The 8 crystals of space group R-3 considered here were each calculated with CHGNet 0.3.0, using the chgnet package, and their volume per atom and maximum zone-centre phonon frequency without LO shift are collected in the table.

```
crystal    volume per atom (Å³)  max. phonon at Γ, no LO shift (cm⁻¹)
Cr2S3                     17.51                                   295
Al2S3                     17.71                                   425
La2FeBiO6                 14.81                                   485
Mn3SeO6                   11.82                                   558
Y2ZnNiO6                  11.09                                   701
La2ScFeO6                 12.98                                   709
La2AlFeO6                 11.82                                   737
Mn3SO6                    11.05                                   773
```

Among the crystals in the table, Mn3SO6 has the highest maximum zone-centre phonon frequency without LO shift, at 773 cm⁻¹, and Cr2S3 has the lowest maximum zone-centre phonon frequency without LO shift, at 295 cm⁻¹. For most pairs of crystals in the table, the one with the larger volume per atom has the lower maximum zone-centre phonon frequency without LO shift. One departure from the trend concerns La2ScFeO6 and Mn3SeO6. With 12.98 Å³ against 11.82 Å³, La2ScFeO6 has the larger volume per atom, but its maximum zone-centre phonon frequency without LO shift (709 cm⁻¹) is higher than that of Mn3SeO6 (558 cm⁻¹).